Formation energy and effective hole mass in a set of crystals that contain selenium

Below are 9 crystals that contain selenium. Their formation energy and effective hole mass come from LAK calculations carried out in VASP.

| crystal | formation energy (eV/atom) | hole mass (mₑ) |
|---|---|---|
| Cd6Te3Se2S (P3m1) | −0.714 | 0.29 |
| Zn2TeSe (P-4m2) | −0.739 | 0.28 |
| Mg3CdSeS3 (Amm2) | −1.441 | 0.60 |
| Pb4TeSe2S (I4/mmm) | −0.649 | 0.16 |
| AlAgSeS (I2_12_12_1) | −0.873 | 1.16 |
| Zn2SeS (P-4m2) | −1.006 | 0.41 |
| Zn2TeSe (P3m1) | −0.722 | 0.29 |
| LiAlSe2 (R3m) | −1.090 | 0.80 |
| Zn3CdSeS3 (Amm2) | −0.979 | 0.46 |

- A higher formation energy tends to go with a smaller effective hole mass in this table.
- The tendency does not hold for AlAgSeS and Mg3CdSeS3. Although AlAgSeS has the higher formation energy, −0.873 eV/atom compared with −1.441 eV/atom, its effective hole mass of 1.16 mₑ is larger than the 0.60 mₑ of Mg3CdSeS3.
- The 4 crystals that contain tellurium have a mean formation energy of −0.706 eV/atom, the others one of −1.078 eV/atom.
- Of all entries, Pb4TeSe2S has the highest formation energy (−0.649 eV/atom) and Mg3CdSeS3 has the lowest (−1.441 eV/atom).